Density and volume per atom for a set of elemental crystals

Below are 10 elemental crystals with their density and volume per atom. The values come from PBEsol+D3(BJ) calculations run in GPAW.

<table>
<tr><th>crystal</th><th>density (g/cm³)</th><th>volume per atom (Å³)</th></tr>
<tr><td>Sb (Pm-3m)</td><td>7.3</td><td>27.60</td></tr>
<tr><td>Cu (I4/mmm)</td><td>9.6</td><td>10.99</td></tr>
<tr><td>As (Pm-3m)</td><td>6.6</td><td>18.73</td></tr>
<tr><td>Ti (fcc)</td><td>5.1</td><td>15.71</td></tr>
<tr><td>Ta (bcc)</td><td>17.6</td><td>17.10</td></tr>
<tr><td>Pt (bcc)</td><td>22.0</td><td>14.75</td></tr>
<tr><td>Si (diamond)</td><td>2.4</td><td>19.68</td></tr>
<tr><td>Pb (fcc)</td><td>12.1</td><td>28.36</td></tr>
<tr><td>Nb (bcc)</td><td>9.2</td><td>16.81</td></tr>
<tr><td>Hf (P6/mmm)</td><td>14.3</td><td>20.73</td></tr>
</table>

No clear trend links the volumes per atom to the densities in these data. The density follows from two numbers: the mean atomic mass and the volume per atom. Their ratio, in u per Å³, times 1.6605 gives the density in g/cm³. The density ranges from 2.4 g/cm³ for Si to 22.0 g/cm³ for Pt.